**Films that contain silicon compared by work function and mean nearest-neighbour distance**

Below are PBEsol values of work function and mean nearest-neighbour distance for 10 films that contain silicon, obtained with VASP 6.6.1.

| crystal | crystal structure | film | work function (eV) | mean nearest-neighbour distance (Å) |
|---|---|---|---|---|
| Si13Ge2C5(11-20) | – | 8 Å, Ge at the surface | 4.464 | 2.00 |
| Ni2SiGe(010) | P2_1/m | 8.4 Å | 4.767 | 2.26 |
| CoPtSi4(11-20) | R-3m | 5.8 Å | 4.949 | 2.29 |
| Ni6SiSe2(100) | I4mm | 7.1 Å | 4.814 | 2.30 |
| NiSi2(111) | fluorite | 9.3 Å | 4.533 | 2.31 |
| ZrTiNi2Si4(001) | – | 10 Å, Zr at the surface | 3.091 | 2.35 |
| Sc2Hf3Ni5Si5(110) | – | 10 Å, Sc at the surface | 3.719 | 2.39 |
| ZrSi2(110) | Cmcm | 10.7 Å | 3.167 | 2.52 |
| WSi2(110) | I4/mmm | 11.4 Å | 4.391 | 2.54 |
| BaSi2(11-20) | P6/mmm | 8.2 Å | 3.224 | 2.72 |

A larger mean nearest-neighbour distance tends to go with a smaller work function. An exception is Ni6SiSe2(100): its mean nearest-neighbour distance is larger than that of Si13Ge2C5(11-20) (2.30 Å against 2.00 Å), yet its work function is larger (4.814 eV against 4.464 eV). The mean nearest-neighbour distance ranges from 2.00 Å for Si13Ge2C5(11-20) to 2.72 Å for BaSi2(11-20).